VASP was used with r2SCAN to calculate density and lattice parameter a. The calculations cover 10 crystals with the zinc-blende structure. The table below gives the results. The mean atomic mass is fixed by the composition. The calculations play no part in it.

```
crystal,mean atomic mass (u),density (g/cm³),a (Å)
NaH,12,1.1,5.178
BN,12,3.5,3.613
LiF,13,2.2,4.278
NiO,37,5.7,4.437
CoO,37,6.2,4.321
ZrH,46,5.7,4.755
CuCl,49,4.3,5.356
GaP,50,4.1,5.449
TaO,98,12.0,4.773
PtTe,161,10.0,5.976
```

Of all crystals in the table, PtTe has the largest lattice parameter a, with 5.976 Å. BN has the smallest, with 3.613 Å. Sorting by lattice parameter a gives a rough picture of the mean atomic mass. Crystals with a larger lattice parameter a mostly also have a higher mean atomic mass. NaH and NiO are an example of an exception. Although the lattice parameter a of NaH is larger, at 5.178 Å against 4.437 Å, its mean atomic mass is lower, at 12 u against 37 u.